Density and volume per atom for a set of crystals of space group Fmm2

The table below gives density and volume per atom for 14 crystals of space group Fmm2, calculated with LDA using GPAW. No calculation went into the mean atomic mass. It is derived from the formula of each crystal.

| crystal | density (g/cm³) | mean atomic mass (u) | volume per atom (Å³) |
|---|---|---|---|
| Li6Zn2Ir6GeSn | 11.897 | 94.8 | 13.2 |
| Li6Zn2Pt6GeSn | 11.460 | 95.9 | 13.9 |
| W2MoSi5Ge | 9.333 | 75.2 | 13.4 |
| MnFe3B2 | 8.213 | 40.7 | 8.2 |
| Sn2Pb2SeS3 | 6.947 | 103.4 | 24.7 |
| Ga2In2Te3Se | 6.517 | 103.9 | 26.5 |
| SrCuGe3 | 6.472 | 73.8 | 18.9 |
| GaInAg2Te4 | 6.268 | 113.8 | 30.2 |
| In4TeSe2S | 6.264 | 97.1 | 25.7 |
| CdCu2SnSe2S2 | 5.583 | 72.5 | 21.6 |
| AlGaIn2As2P2 | 4.776 | 67.3 | 23.4 |
| BAs | 3.909 | 42.9 | 18.2 |
| BN | 2.389 | 12.4 | 8.6 |
| BP | 2.179 | 20.9 | 15.9 |

The volume per atom ranges from 8.2 Å³ for MnFe3B2 to 30.2 Å³ for GaInAg2Te4. Across the table, a higher mean atomic mass tends to go with a larger volume per atom. Compare Li6Zn2Pt6GeSn with AlGaIn2As2P2. Although Li6Zn2Pt6GeSn has the higher mean atomic mass (95.9 u, against 67.3 u), its volume per atom of 13.9 Å³ is smaller than the 23.4 Å³ of AlGaIn2As2P2. Li6Zn2Pt6GeSn and In4TeSe2S have nearly the same mean atomic mass (95.9 u and 97.1 u) but clearly different volumes per atom: 13.9 Å³ and 25.7 Å³.